### Outward shift of the neighbours and maximum gap near the Fermi level of titanium vacancies

This table gives outward shift of the neighbours and maximum gap near the Fermi level for 7 titanium vacancies, all values calculated with r2SCAN in VASP 6.6.1.

```
crystal     crystal structure                                      defect  mean outward shift of neighbours (Å)  max. gap near the Fermi level (eV)
TiP2S6                   Fdd2                Ti vacancy, cell of 35 atoms                                  -0.1                               1.179
KLaTi2O6               P4/mmm                Ti vacancy, cell of 39 atoms                                   0.1                               1.439
TiO2                   P2_1/c                Ti vacancy, cell of 23 atoms                                   0.1                               1.279
Mg2TiSiO6                  R3                Ti vacancy, cell of 39 atoms                                   0.2                               2.252
BaSr2Ti3O9              P-3m1  Ti vacancy (site 1 of 2), cell of 29 atoms                                   0.2                               1.278
BaTiO3                     Pm                Ti vacancy, cell of 29 atoms                                   0.2                               2.259
TiSiO4                   C2/m                Ti vacancy, cell of 35 atoms                                   0.2                               2.299
```

A larger maximum gap near the Fermi level tends to go with a larger outward shift of the neighbours. Although the maximum gap near the Fermi level of the Ti vacancy in KLaTi2O6 is larger than that of the Ti vacancy in BaSr2Ti3O9 (1.439 eV against 1.278 eV), its outward shift of the neighbours is smaller (0.1 Å against 0.2 Å). The largest maximum gap near the Fermi level, 2.299 eV, belongs to the Ti vacancy in TiSiO4, the smallest, 1.179 eV, to the Ti vacancy in TiP2S6.